### Effective hole mass and effective electron mass computed for single layers

The table lists the effective hole mass and effective electron mass of 9 single layers. All values were calculated with PBEsol in ABINIT 10.8.3.

| crystal | hole mass (mₑ) | electron mass (mₑ) |
|---|---|---|
| GaSe | 3.00 | 0.2 |
| PbCl2 | 1.83 | 0.4 |
| MgBr2 | 1.27 | 0.4 |
| PbI2 | 1.14 | 0.3 |
| SnS2 | 0.83 | 0.3 |
| MoTe2 | 0.68 | 0.6 |
| MgI2 | 0.57 | 0.4 |
| MoS2 | 0.56 | 0.5 |
| CaI2 | 0.54 | 0.6 |

Where the effective hole mass is larger, the effective electron mass is usually smaller. The trend does not hold for PbCl2 relative to SnS2. The effective hole mass is larger for PbCl2 (1.83 mₑ) than for SnS2 (0.83 mₑ). The effective electron mass of PbCl2 (0.4 mₑ) is nonetheless larger than that of SnS2 (0.3 mₑ). The effective hole mass ranges from 0.54 mₑ for CaI2 to 3.00 mₑ for GaSe.